The table below lists the mean nearest-neighbour distance and band gap of 17 crystals of space group R-3c, calculated with PBE in VASP.

| crystal | mean nearest-neighbour distance (Å) | band gap (eV) |
|---|---|---|
| LaFeO3 | 2.0926 | 0.0 |
| Hf3O | 2.2490 | 0.0 |
| ZnWO3 | 2.0257 | 0.0 |
| Al5Cu | 2.8026 | 0.0 |
| Al5Ru | 2.7261 | 0.0 |
| KLiBr3 | 2.8461 | 0.0 |
| CrAl5 | 2.6819 | 0.0 |
| TiBO3 | 1.5273 | 0.0 |
| TaCuO3 | 2.0162 | 0.7 |
| Rb3CuO2 | 2.3714 | 1.4 |
| Rb3AgO2 | 2.4538 | 1.7 |
| TaAgO3 | 2.0982 | 1.9 |
| Rb3AuO2 | 2.4595 | 1.9 |
| Na3AuO2 | 2.1918 | 2.2 |
| MnCO3 | 1.4812 | 2.4 |
| AlBiO3 | 2.0236 | 2.5 |
| Cs4BaBr6 | 3.3986 | 4.3 |

Sorting by band gap does not bring the mean nearest-neighbour distances into any recognisable pattern.